# Calculation record: maximum atomic spin moment and maximum gap near the Fermi level of point defects in crystals that contain chlorine

The following table holds the maximum atomic spin moment and maximum gap near the Fermi level of 7 point defects in crystals that contain chlorine. The values come from calculations in the unnamed plane-wave code with HSE06. All calculations start from structures relaxed earlier with PBE.

```json
[
  {"crystal": "Ba2BiSbCl2O4", "crystal structure": "Amm2", "defect": "Cl vacancy (21-fold site), cell of 29 atoms", "max. spin moment of an atom (μB)": 0.0, "max. gap near the Fermi level (eV)": 2.911},
  {"crystal": "CaClF", "crystal structure": "P6_3/mmc", "defect": "F vacancy, cell of 23 atoms", "max. spin moment of an atom (μB)": 0.0, "max. gap near the Fermi level (eV)": 4.994},
  {"crystal": "La2SbClF2", "crystal structure": "P4mm", "defect": "F vacancy, cell of 23 atoms", "max. spin moment of an atom (μB)": 0.0, "max. gap near the Fermi level (eV)": 0.449},
  {"crystal": "LiAgCl2", "crystal structure": "Pmn2_1", "defect": "H interstitial, +0.5% biaxial strain in the (001) plane, cell of 33 atoms", "max. spin moment of an atom (μB)": 0.2, "max. gap near the Fermi level (eV)": 1.833},
  {"crystal": "BaSrCa2N2Cl2", "crystal structure": "R3m", "defect": "Te-doped, cell of 32 atoms", "max. spin moment of an atom (μB)": 0.2, "max. gap near the Fermi level (eV)": 2.582},
  {"crystal": "NaLiBrCl", "crystal structure": "R3m", "defect": "Te-doped, −1.5% biaxial strain in the (0001) plane, cell of 28 atoms", "max. spin moment of an atom (μB)": 0.4, "max. gap near the Fermi level (eV)": 3.606},
  {"crystal": "Na4Li2MnCl8", "crystal structure": "I4/mmm", "defect": "Se-doped, cell of 30 atoms", "max. spin moment of an atom (μB)": 4.5, "max. gap near the Fermi level (eV)": 4.674}
]
```

The maximum atomic spin moment and the maximum gap near the Fermi level appear unrelated in these data. Of all entries, the F vacancy in CaClF has the largest maximum gap near the Fermi level (4.994 eV) and the F vacancy in La2SbClF2 the smallest maximum gap near the Fermi level (0.449 eV).